Values of formation energy and lattice parameter a were calculated for 8 crystals of space group F-43m that contain sulfur using PET-OMat-S in UPET and are tabulated here.

| crystal | formation energy (eV/atom) | a (Å) |
|---|---|---|
| LiLu4GaS8 | −1.734 | 10.8861 |
| Cr4GeS8 | −0.623 | 9.4617 |
| V4GaS8 | −0.922 | 9.7223 |
| LiLu4ScS8 | −1.948 | 11.0061 |
| Cr4GaS8 | −0.699 | 9.9016 |
| NiCuRh4S8 | −0.465 | 9.7912 |
| MgSc4CdS8 | −1.678 | 10.7691 |
| CsLiMoS4 | −0.838 | 10.4845 |

As a rule, the formation energy falls as the lattice parameter a rises, although individual crystals deviate. Compare Cr4GaS8 and V4GaS8: the lattice parameter a is 9.9016 Å for Cr4GaS8 and 9.7223 Å for V4GaS8, so Cr4GaS8 has the larger lattice parameter a. Its formation energy is nevertheless higher, at −0.699 eV/atom against −0.922 eV/atom.